## Table of net spin moment per atom and work function for films that contain cobalt

Below are 7 films that contain cobalt with their net spin moment per atom and work function. The values come from calculations with r2SCAN+rVV10, run in the unnamed code. Relaxation of the structures was done earlier, with r2SCAN.

| crystal | crystal structure | film | net moment per atom (μB) | work function (eV) |
|---|---|---|---|---|
| La2CoCuO6(11-20) | R-3 | 5.5 Å | 0.2 | 5.4 |
| Al5Co4Ru(101) | P4/mmm | 11.2 Å | 0.3 | 4.1 |
| Al5CoRu4(110) | P4/mmm | 4.2 Å | 0.4 | 4.8 |
| FeCo4Ni4(001) | I4/mmm | 3.5 Å | 1.6 | 4.7 |
| FeCo8Ni3(10-10) | P-31m | 11.1 Å | 1.7 | 4.6 |
| Fe2Co3Ge(10-10) | P-3m1 | 10.3 Å | 1.8 | 4.4 |
| Fe6Co5Ni(010) | Cmmm | 17.8 Å | 2.3 | 5.0 |

- No clear tendency connects the net spin moment per atom with the work function in these crystals.
- The net spin moment per atom is largest for Fe6Co5Ni(010) (2.3 μB) and smallest for La2CoCuO6(11-20) (0.2 μB).
- The mean net spin moment per atom is 1.9 μB for the crystals that contain iron. There are 4 of them. The mean for all other crystals is 0.3 μB.